Using SIESTA 5.4.2 at the PBEsol+D3(BJ) level, we computed the volume per atom and band gap of 8 crystals of space group P4/mmm. The table collects these results. Unlike the other values, the mean atomic mass needs no calculation beyond the formula.

| crystal | mean atomic mass (u) | volume per atom (Å³) | band gap (eV) |
|---|---|---|---|
| LiGaO2 | 27.2 | 8.27 | 0.93 |
| MgZnO2 | 30.4 | 9.37 | 1.77 |
| CaMgS2 | 32.1 | 19.55 | 2.16 |
| SrMgO2 | 36.0 | 13.61 | 1.86 |
| Na2BrCl | 40.3 | 22.85 | 4.76 |
| Rb2LiBiCl6 | 60.0 | 29.12 | 1.12 |
| Cs2LiBiCl6 | 69.4 | 29.50 | 0.93 |
| Ca2TeSe | 71.7 | 27.30 | 1.61 |

The volume per atom is largest for Cs2LiBiCl6, at 29.50 Å³, and smallest for LiGaO2, at 8.27 Å³. Crystals with a higher mean atomic mass mostly have a larger volume per atom as well, although this is a tendency rather than a strict rule. The tendency does not hold for SrMgO2 and CaMgS2. The mean atomic mass of SrMgO2 is higher, 36.0 u against 32.1 u, but its volume per atom, 13.61 Å³, is smaller than that of CaMgS2, 19.55 Å³. Averaged over the 3 crystals that contain oxygen, the volume per atom is 10.42 Å³. For the remaining crystals the average is 25.66 Å³.